### The band gaps of crystals of space group P31m that contain nitrogen

Calculations with PBE in CP2K supplied the band gaps for the 7 crystals of space group P31m that contain nitrogen listed here. Before these calculations, the structures were relaxed with a different method, PBEsol. The mean atomic mass in the table is not a result of the calculations. It follows directly from the chemical formula.

<table>
<tr><th>crystal</th><th>mean atomic mass (u)</th><th>band gap (eV)</th></tr>
<tr><td>Sc2Al3InN6</td><td>30.8</td><td>2.69</td></tr>
<tr><td>ScAl2Ga3N6</td><td>32.7</td><td>2.78</td></tr>
<tr><td>Ga5InN6</td><td>45.6</td><td>1.40</td></tr>
<tr><td>Ga6AsN5</td><td>46.9</td><td>1.01</td></tr>
<tr><td>Ga3InSb2N6</td><td>54.3</td><td>0.00</td></tr>
<tr><td>In6PN5</td><td>65.8</td><td>0.00</td></tr>
<tr><td>Ga3InBi2N6</td><td>68.8</td><td>0.00</td></tr>
</table>

A higher mean atomic mass usually goes along with a smaller band gap, although the pattern is not strict. The trend fails for ScAl2Ga3N6 against Sc2Al3InN6: ScAl2Ga3N6 leads in mean atomic mass (32.7 u against 30.8 u), but its band gap is larger (2.78 eV against 2.69 eV).